Calculated effective hole mass, volume per atom, effective electron mass and band gap of crystals that contain zinc

This table lists the effective hole mass, volume per atom, effective electron mass and band gap of 10 crystals that contain zinc, which I calculated with r2SCAN in VASP 6.6.1.

| crystal | structure | hole mass (mₑ) | volume per atom (Å³) | electron mass (mₑ) | band gap (eV) |
|---|---|---|---|---|---|
| Zn3Cd3Te5Se | P3m1 | 0.287 | 30.85 | 0.1 | 0.75 |
| ZnCd3Te2Se2 | Cm | 0.223 | 30.17 | 0.1 | 0.95 |
| Mg2ZnCdSe4 | Cm | 0.394 | 25.90 | 0.2 | 2.00 |
| Mg3ZnSe4 | P3m1 | 0.502 | 25.31 | 0.2 | 2.54 |
| Sc2ZnSe4 | spinel | 0.341 | 23.83 | 0.2 | 0.53 |
| Zn2CdHg3S6 | P3m1 | 0.289 | 23.75 | 0.1 | 0.60 |
| Zn2CdHg2S5 | Imm2 | 0.317 | 23.11 | 0.1 | 0.99 |
| MgZn2CdO4 | P1 | 0.782 | 13.44 | 0.2 | 1.35 |
| CaZn3O4 | Pmm2 | 5.065 | 13.03 | 0.3 | 1.69 |
| Sc2ZnGeO6 | P-6m2 | 1.073 | 11.37 | 0.5 | 0.54 |

Of all the crystals here, Zn3Cd3Te5Se has the largest volume per atom (30.85 Å³) and Sc2ZnGeO6 the smallest volume per atom (11.37 Å³). As a rule, the volume per atom is smaller where the effective hole mass is larger, though not in every case.

Compare Mg2ZnCdSe4 with Zn2CdHg3S6. With 0.394 mₑ against 0.289 mₑ, Mg2ZnCdSe4 has a larger effective hole mass, yet its volume per atom of 25.90 Å³ is larger than the 23.75 Å³ of Zn2CdHg3S6. Averaged over the 3 crystals that contain oxygen, the volume per atom is 12.61 Å³. For the rest it is 26.13 Å³.